The following lattice parameter a, density of states near the Fermi level and formation energy of 8 crystals of space group P3m1 that contain silicon were calculated with VASP 6.6.1 at the TPSS level.

| crystal | a (Å) | DOS within 0.2 eV of the Fermi level (states/eV per atom) | formation energy (eV/atom) |
|---|---|---|---|
| TiMoSi | 3.095 | 0.637 | −0.06 |
| Ru2SiGe3 | 4.054 | 0.520 | 0.14 |
| TaSiC2 | 3.204 | 0.479 | 0.04 |
| TaSi2C3 | 3.164 | 0.392 | −0.07 |
| WSiC2 | 3.095 | 0.287 | 0.26 |
| WSi2C3 | 3.091 | 0.277 | 0.07 |
| MoSi2C3 | 3.097 | 0.261 | 0.05 |
| SiGe3Sn2 | 4.234 | 0.055 | 0.09 |

Among these crystals, the largest lattice parameter a belongs to SiGe3Sn2 and the smallest lattice parameter a to WSi2C3. The formation energy and the lattice parameter a show no clear relation in this table.